**The band gap and mean nearest-neighbour distance of single layers**

Here we report calculated band gap and mean nearest-neighbour distance for 11 single layers. All values come from HSE06 calculations run in VASP.

| crystal | band gap (eV) | mean nearest-neighbour distance (Å) |
|---|---|---|
| GeTeSe | 0.00 | 2.6372 |
| Nb2TeS3 | 0.00 | 2.5085 |
| GeBiSbS4 | 0.53 | 2.5684 |
| Ge2Bi2Te5 | 1.26 | 3.0069 |
| In2Si2Te5S | 1.45 | 2.4604 |
| Mo2Te3Se | 1.66 | 2.6098 |
| Mo4Te5Se2S | 1.69 | 2.5482 |
| Mo2TeS3 | 2.02 | 2.4352 |
| InSiTeS2 | 2.31 | 2.3134 |
| InBr3 | 4.23 | 2.6940 |
| PbClF | 4.58 | 2.7047 |

Of the crystals listed, 8 contain tellurium. Their band gap averages 1.30 eV, against 3.11 eV for the remaining ones. The band gap and the mean nearest-neighbour distance vary largely independently of each other across the table.